**Ionisation energy, minimum direct gap and electron affinity of films that contain tellurium**

Below are ionisation energy, minimum direct gap and electron affinity of 13 films that contain tellurium. The values come from r2SCAN+D3(BJ) calculations run in VASP. Before this step, each structure was relaxed with PBEsol.

| crystal | crystal structure | film | ionisation energy (eV) | minimum direct gap (eV) | electron affinity (eV) |
|---|---|---|---|---|---|
| LaBiTeO2(101) | – | 8 Å, La at the surface | 2.400 | 1.7 | 0.84 |
| BiSbTeO2(101) | – | 8 Å, Sb at the surface | 4.987 | 1.4 | 3.75 |
| Mg3Te2S(11-20) | P-3m1 | 10.0 Å | 4.851 | 1.0 | 3.83 |
| CdHgTeS(11-20) | P3m1 | 8.7 Å | 5.702 | 1.4 | 4.34 |
| BiAsTeO2(101) | – | 8 Å, As at the surface | 5.538 | 1.1 | 4.59 |
| Na2Li2TeSe(11-20) | R3m | 9.4 Å | 4.645 | 2.8 | 1.82 |
| Zn2TeS(11-20) | P3m1 | 6.1 Å | 5.849 | 2.7 | 3.36 |
| Hg2TeSe(010) | Pmc2_1 | 7.7 Å | 5.082 | 0.6 | 4.44 |
| Be2Cd3TeS4(100) | I-4m2 | 5.8 Å | 4.217 | 0.4 | 4.03 |
| Zn5TeSe2S2(100) | Imm2 | 8.0 Å | 5.445 | 2.0 | 3.44 |
| ZnTe(11-20) | wurtzite | 8.5 Å | 5.591 | 2.7 | 2.97 |
| Bi2TeO2(101) | – | 8 Å, Bi at the surface | 4.269 | 1.5 | 3.02 |
| Sb4Te3Se3(010) | C2/m | 8.3 Å | 4.942 | 0.9 | 4.11 |

BiAsTeO2(101) has the largest electron affinity, 4.59 eV. LaBiTeO2(101) has the smallest, 0.84 eV. Crystals with a larger minimum direct gap mostly have a smaller electron affinity. BiAsTeO2(101) and Be2Cd3TeS4(100) break the pattern. Minimum direct gap: 1.1 eV for BiAsTeO2(101), 0.4 eV for Be2Cd3TeS4(100). Electron affinity: 4.59 eV for BiAsTeO2(101), 4.03 eV for Be2Cd3TeS4(100), so the electron affinity of BiAsTeO2(101) is larger.